Below are elastic constant C12, minimum optical phonon frequency and Debye temperature of 8 crystals that contain lithium. None of the values is measured. They were computed in UPET with PET-OMat-S.

```
crystal     structure  C12 (GPa)  min. optical phonon at Γ (cm⁻¹)  elastic Debye temperature (K)
LiMn2NiSb2        R3m      52.35                             64.2                          274.8
LiNbO3            R3c      59.31                            140.2                          523.5
Li2ZrWO6           R3      54.00                            156.3                          555.4
LiIn2H6          P321      29.21                           −133.8                          230.5
LiGaSe2         I-42d      23.36                             72.1                          245.7
Li2NiCuO4       I-4m2      92.19                            163.3                          643.8
LiMnAsO4          I-4      39.23                            161.2                          311.9
Li6SeC          P-6m2      43.39                            105.6                          412.8
```

The Debye temperature and the elastic constant C12 tend to rise together. Crystals with a higher Debye temperature mostly have a higher elastic constant C12. Not every pair fits. For Li2ZrWO6, the Debye temperature is 555.4 K, higher than the 523.5 K of LiNbO3. Its elastic constant C12 of 54.00 GPa is lower than the 59.31 GPa of LiNbO3. For Debye temperature, Li2NiCuO4 leads with 643.8 K. LiIn2H6 comes last with 230.5 K. The table lists imaginary frequencies as negative values. Any imaginary frequency means this form of the structure is not stable.